For 12 films with (110) faces, I calculated the maximum atomic spin moment and density of states near the Fermi level with LDA in VASP. The results are in the table below.

| crystal | crystal structure | film | max. spin moment of an atom (μB) | DOS within 0.2 eV of the Fermi level (states/eV per atom) |
|---|---|---|---|---|
| MnZn3Sn2S6(110) | – | 7 Å, Sn at the surface | 3.76 | 0.3 |
| MnAl2Ni(110) | P4/mmm | 7.8 Å | 2.45 | 0.6 |
| La2CeTe3(110) | – | 8 Å, La at the surface | 0.97 | 2.2 |
| MnS(110) | rock salt | 5.1 Å | 2.94 | 0.9 |
| In2CoNi(110) | P4/mmm | 6.5 Å | 0.21 | 0.8 |
| CeTe(110) | CsCl type | 8.0 Å | 1.11 | 4.3 |
| Cr3Te(110) | Fm-3m | 8.3 Å | 1.04 | 1.1 |
| MnNi2Sb(110) | Heusler | 6.2 Å | 3.50 | 0.7 |
| Co2Ni2Pd(110) | I4mm | 3.5 Å | 1.85 | 1.4 |
| Fe2CoNi(110) | Pmmm | 5.9 Å | 2.32 | 1.5 |
| Ba2MnZn3S6(110) | – | 7 Å, Ba at the surface | 3.74 | 0.3 |
| MnGa(110) | – | 9 Å, Ga at the surface | 2.45 | 0.7 |

The mean density of states near the Fermi level is 2.5 states/eV per atom for the 3 crystals that contain tellurium, against 0.8 states/eV per atom for the rest. Crystals with a higher density of states near the Fermi level tend, on the whole, to have a smaller maximum atomic spin moment. This does not hold for Fe2CoNi(110) and In2CoNi(110). The density of states near the Fermi level of Fe2CoNi(110) is higher, at 1.5 states/eV per atom against 0.8 states/eV per atom, but its maximum atomic spin moment is larger, at 2.32 μB against 0.21 μB.